The table below gives band gap and mean nearest-neighbour distance for 15 films with (11-20) faces, calculated with PBE using VASP 6.6.1.

```
crystal,crystal structure,film,band gap (eV),mean nearest-neighbour distance (Å)
Na6SiTe(11-20),P-6m2,5.3 Å,0.000,2.994
K2Pb2SbP(11-20),P3m1,4.4 Å,0.804,2.926
Sb(11-20),R-3m,6.6 Å,0.301,2.806
InAu2SnSb2(11-20),R3m,4.8 Å,0.000,2.788
CsRbF2(11-20),R-3m,4.2 Å,4.431,2.671
Cs2O(11-20),R-3m,6.4 Å,0.629,2.663
FePd(11-20),R-3m,8.2 Å,0.000,2.560
AlGaSbAs(11-20),R3m,6.4 Å,0.178,2.532
Cu(11-20),hcp,5.1 Å,0.000,2.480
Al2In3As2P3(11-20),R3m,4.1 Å,1.895,2.442
Pd2Ir2SiGe(11-20),P3m1,6.2 Å,0.000,2.434
Pt2Si3(11-20),P6_3/mmc,3.9 Å,0.000,2.373
GaAlP2(11-20),P3m1,11.7 Å,1.516,2.352
GaInN2(11-20),R-3m,9.5 Å,0.000,2.043
ZnCdO2(11-20),R3m,5.1 Å,1.079,1.972
```

The mean nearest-neighbour distance ranges from 1.972 Å for ZnCdO2(11-20) to 2.994 Å for Na6SiTe(11-20). In this table the mean nearest-neighbour distance and the band gap show no clear relation. With mean nearest-neighbour distances of 2.442 Å and 2.434 Å, Al2In3As2P3(11-20) and Pd2Ir2SiGe(11-20) are nearly alike in this respect. Their band gaps, however, are 1.895 eV and 0.000 eV.